## Calculated lattice parameter c and band gap of crystals of space group I-42d that contain phosphorus

The table below lists the lattice parameter c and band gap of 9 crystals of space group I-42d that contain phosphorus, which we calculate with LDA in CP2K.

| crystal | c (Å) | band gap (eV) |
|---|---|---|
| AgPN2 | 7.52 | 2.1 |
| CdSnP2 | 11.44 | 0.5 |
| ZnSnP2 | 11.16 | 1.0 |
| CuPN2 | 7.74 | 1.9 |
| ZnSiP2 | 10.38 | 1.2 |
| CdSiP2 | 10.45 | 1.2 |
| AlInP2 | 11.22 | 1.6 |
| CdGeP2 | 10.75 | 0.9 |
| MgGeP2 | 10.50 | 1.4 |

- CdSnP2 has the largest lattice parameter c in the table, 11.44 Å, and AgPN2 has the smallest, 7.52 Å.
- The table shows a general tendency for the band gap to decrease as the lattice parameter c increases, although not in every case.
- AlInP2 and ZnSiP2 go against this tendency: AlInP2 has the larger lattice parameter c (11.22 Å against 10.38 Å), yet its band gap is larger (1.6 eV against 1.2 eV).